# The formation energy, density and volume per atom of crystals that contain germanium

For 10 crystals that contain germanium we have calculated the formation energy, density and volume per atom with LDA, using SIESTA, and the results are collected in the following table.

```
crystal,structure,formation energy (eV/atom),density (g/cm³),volume per atom (Å³)
GeBi2Te2Se2,I-4m2,-0.0754,7.2,29.963
Ge3Sn3Te3SeS2,Cm,-0.3443,6.0,25.342
GeSnSe4,P2/m,-0.2484,6.1,23.105
Si4GeSn,C222_1,0.0760,3.8,22.396
Ga2GeS4,R-3m,-0.6166,4.4,18.395
VWGe4,Pmc2_1,-0.0986,9.7,15.024
PtIr3Si3Ge,Pm,-0.6567,13.3,14.465
Ni2PdIrGe4,Pm,-0.3544,10.3,14.216
HfZnGeSnO6,R3,-2.2796,7.4,11.853
CoNiSiGe,Pmm2,-0.3803,7.8,11.552
```

The volume per atom spans a range from 11.552 Å³ for CoNiSiGe up to 29.963 Å³ for GeBi2Te2Se2. A higher formation energy mostly goes together with a larger volume per atom in this table, although some crystals depart from this. The tendency does not hold for Si4GeSn and Ge3Sn3Te3SeS2. Here the crystal with the higher formation energy, Si4GeSn (0.0760 eV/atom against -0.3443 eV/atom), has the smaller volume per atom: 22.396 Å³ against 25.342 Å³. Ni2PdIrGe4 and Ga2GeS4 also do not follow the tendency. With -0.3544 eV/atom, the formation energy of Ni2PdIrGe4 is higher than the -0.6166 eV/atom of Ga2GeS4, while the volume per atom of Ni2PdIrGe4, 14.216 Å³, is smaller than that of Ga2GeS4, 18.395 Å³. Calculations with LDA usually give slightly smaller volumes than measurement, and therefore slightly higher densities.